Listed: mean nearest-neighbour distance, density of states near the Fermi level and density of 10 crystals that contain lead, computed with r2SCAN in VASP. The mean atomic mass is given by the chemical formula alone and was not calculated.

| crystal | structure | mean atomic mass (u) | mean nearest-neighbour distance (Å) | DOS within 0.2 eV of the Fermi level (states/eV per atom) | density (g/cm³) |
|---|---|---|---|---|---|
| GeSnPb4 | P3m1 | 170 | 2.86 | 0.2 | 7.523 |
| GePb | P-3m1 | 140 | 2.67 | 0.1 | 7.289 |
| Pd3Pb2Se2 | R-3m | 127 | 2.62 | 0.4 | 9.695 |
| SiGePb2 | C2/m | 129 | 2.55 | 0.4 | 6.973 |
| Si5Pb3 | Pmm2 | 95 | 2.50 | 0.2 | 5.898 |
| MoPbS4 | Cmmm | 72 | 2.43 | 0.4 | 5.115 |
| GePb5C4 | Imm2 | 116 | 2.35 | 0.1 | 9.159 |
| Ti4AlPbC2 | P-6m2 | 56 | 2.33 | 0.3 | 6.338 |
| Ta3Ge2PbC2 | Cmm2 | 115 | 2.26 | 0.6 | 9.569 |
| Zn2PbN2 | P2/m | 73 | 2.10 | 0.2 | 8.157 |

Where the mean atomic mass is higher, the mean nearest-neighbour distance is usually larger as well. Compare Ta3Ge2PbC2 (mean atomic mass 115 u, mean nearest-neighbour distance 2.26 Å) with MoPbS4 (mean atomic mass 72 u, mean nearest-neighbour distance 2.43 Å). Ta3Ge2PbC2 has the higher mean atomic mass, yet the smaller mean nearest-neighbour distance. Of all entries, GeSnPb4 has the largest mean nearest-neighbour distance (2.86 Å) and Zn2PbN2 the smallest (2.10 Å).